## Calculated band gap and effective electron mass of crystals of space group P-1

Here we list 10 crystals of space group P-1 together with their band gap and effective electron mass. The values are results of PBE+D3(BJ) calculations that we run in VASP. The mean atomic mass needs no calculation, since the formula fixes it.

| crystal | mean atomic mass (u) | band gap (eV) | electron mass (mₑ) |
|---|---|---|---|
| MgZnBr3Cl | 61 | 3.428 | 0.4 |
| Mg2ZnCdCl8 | 42 | 4.136 | 0.5 |
| ZrHf2PtS8 | 75 | 0.513 | 0.5 |
| As2S3 | 49 | 1.571 | 0.6 |
| Cs2SiTe4 | 115 | 1.217 | 0.7 |
| NbSe2Br2 | 82 | 0.833 | 1.2 |
| SbPF10 | 29 | 4.069 | 1.3 |
| AsPF10 | 25 | 3.997 | 1.5 |
| SbI3F8 | 55 | 1.515 | 2.0 |
| LiBH8O7 | 8 | 4.029 | 2.4 |

The band gap ranges from 0.513 eV for ZrHf2PtS8 to 4.136 eV for Mg2ZnCdCl8. Most crystals that have a larger band gap show a lower mean atomic mass. The tendency does not hold for Mg2ZnCdCl8 and AsPF10. With 4.136 eV against 3.997 eV, Mg2ZnCdCl8 has the larger band gap, yet its mean atomic mass (42 u) is higher than that of AsPF10 (25 u). These results say nothing about whether every crystal here can actually be made. Some exist only on paper.